Values of ionisation energy, electron affinity and band gap for films with (010) faces

For 9 films with (010) faces, the table gives the ionisation energy, electron affinity and band gap as calculated with SCAN in VASP. The calculations start from structures relaxed earlier with PBEsol.

```
crystal,crystal structure,film,ionisation energy (eV),electron affinity (eV),band gap (eV)
Rb2S(010),Pnma,5.0 Å,2.215,0.69,1.527
Sc3AlN4(010),P2_1/m,6.2 Å,3.765,2.27,1.495
SiGe(010),Imm2,"19.4 Å, H-capped",4.492,3.95,0.545
GeSnN2(010),Ima2,11.5 Å,4.615,3.86,0.752
Cu2GeSe3(010),Cc,11.8 Å,5.076,4.82,0.257
Al2In3SbP4(010),Cm,6.2 Å,5.446,4.73,0.715
GaIn4AsP4(010),Cm,4.1 Å,5.564,3.65,1.912
CsI3(010),Pnma,17.0 Å,5.841,3.78,2.059
ZrHfO4(010),Pc,10.1 Å,7.408,3.54,3.865
```

Crystals with a larger band gap tend to have a smaller electron affinity. An exception is CsI3(010): its band gap is larger than that of Sc3AlN4(010) (2.059 eV against 1.495 eV), yet its electron affinity is larger (3.78 eV against 2.27 eV). A further exception is ZrHfO4(010). Its band gap of 3.865 eV is larger than that of Rb2S(010) (1.527 eV), yet its electron affinity of 3.54 eV is larger than the 0.69 eV of Rb2S(010). Of the crystals listed, ZrHfO4(010) has the largest band gap, at 3.865 eV, and Cu2GeSe3(010) the smallest band gap, at 0.257 eV.